For 13 crystals of space group R-3m we calculated the density, formation energy, minimum direct gap and mean nearest-neighbour distance with PBE in VASP 6.6.1, and the results are in the table below.

```
crystal     density (g/cm³)  formation energy (eV/atom)  minimum direct gap (eV)  mean nearest-neighbour distance (Å)
KNaCl2                 2.01                     −1.8888                    4.957                                 2.97
Mg2SeS                 3.43                     −1.3238                    2.610                                 2.66
KLaTe2                 4.53                     −1.4984                    2.177                                 3.34
CuBiCl4                4.57                     −0.5971                    0.893                                 2.43
BaPbBr2F2              4.96                     −2.1409                    2.781                                 2.90
Mg4HgO5                5.91                     −2.1565                    1.274                                 2.16
BaHgO2                 6.13                     −1.6209                    2.834                                 2.18
LiBiSe2                6.32                     −0.7270                    1.010                                 2.88
Rb3Au3Sb2              6.43                     −0.4719                    1.208                                 3.09
Pb7Se5S2               7.77                     −0.5611                    0.443                                 3.07
LaAuTe2                7.93                     −0.7849                    1.190                                 3.12
Sc2Hf2InN5             7.99                     −1.4803                    0.918                                 2.27
ZrHgN2                 9.63                     −0.2904                    0.870                                 2.33
```

Of all crystals in the table, KNaCl2 has the largest minimum direct gap (4.957 eV) and Pb7Se5S2 the smallest minimum direct gap (0.443 eV). There is a rough trend that the minimum direct gap is smaller where the formation energy is higher. BaHgO2 and Mg4HgO5 go the other way. Although the formation energy of BaHgO2 (−1.6209 eV/atom) is higher than that of Mg4HgO5 (−2.1565 eV/atom), the minimum direct gap of BaHgO2 (2.834 eV) is larger than that of Mg4HgO5 (1.274 eV).